Computed with SevenNet-0 (SevenNet): mean nearest-neighbour distance and surface energy for 7 films that contain calcium.

| crystal | crystal structure | film | mean nearest-neighbour distance (Å) | surface energy (J/m²) |
|---|---|---|---|---|
| Ca4Bi2O(100) | I4/mmm | 11.7 Å | 2.71 | 0.54 |
| CaZrSb2(11-20) | R-3m | 4.2 Å | 2.93 | 0.71 |
| CaTiBePb2(100) | P4/nmm | 6.7 Å | 2.66 | 0.55 |
| CaFe2As2(100) | I4/mmm | 5.9 Å | 2.42 | 1.21 |
| CaBe2Ge2(100) | P4/nmm | 4.0 Å | 2.47 | 0.79 |
| CaLaAlO4(100) | I4mm | 5.6 Å | 2.02 | 1.29 |
| CaSi2(11-20) | R-3m | 7.6 Å | 2.61 | 0.78 |

The surface energy and the mean nearest-neighbour distance tend to move in opposite directions: higher surface energy, smaller mean nearest-neighbour distance. CaZrSb2(11-20) breaks the pattern relative to Ca4Bi2O(100), with a higher surface energy (0.71 J/m² vs 0.54 J/m²) but a larger mean nearest-neighbour distance (2.93 Å vs 2.71 Å).